Density and mean nearest-neighbour distance for a set of crystals of space group I-4m2

This table holds calculated density and mean nearest-neighbour distance for 11 crystals of space group I-4m2. The calculations were done in GPAW 26.7.0 at the PBEsol level. The mean atomic mass column needs no calculation, since it follows from the formula alone.

```
crystal      density (g/cm³)  mean nearest-neighbour distance (Å)  mean atomic mass (u)
Ge4SnPb                 6.20                                 2.57                   103
BeHg2SeS2               6.90                                 2.38                    92
Ga2GeTe2Se2             6.17                                 2.69                    89
YInGeSe4                5.70                                 2.76                    85
SrMnNiAs2               6.28                                 2.55                    70
MgCd2SeS2               4.35                                 2.51                    65
TiTaNb2C4               8.95                                 2.19                    58
ZrTiS4                  3.51                                 2.43                    45
ScTaGe2O8               6.12                                 1.81                    42
ZrHfSiGeO8              6.08                                 1.77                    42
Si12GeC3                2.87                                 2.08                    28
```

The mean nearest-neighbour distance ranges from 1.77 Å for ZrHfSiGeO8 to 2.76 Å for YInGeSe4. In most cases, the crystals with a larger mean nearest-neighbour distance are also those with a higher mean atomic mass. The tendency does not hold for SrMnNiAs2 and BeHg2SeS2. With 2.55 Å against 2.38 Å, SrMnNiAs2 has the larger mean nearest-neighbour distance, but with 70 u against 92 u, its mean atomic mass is lower.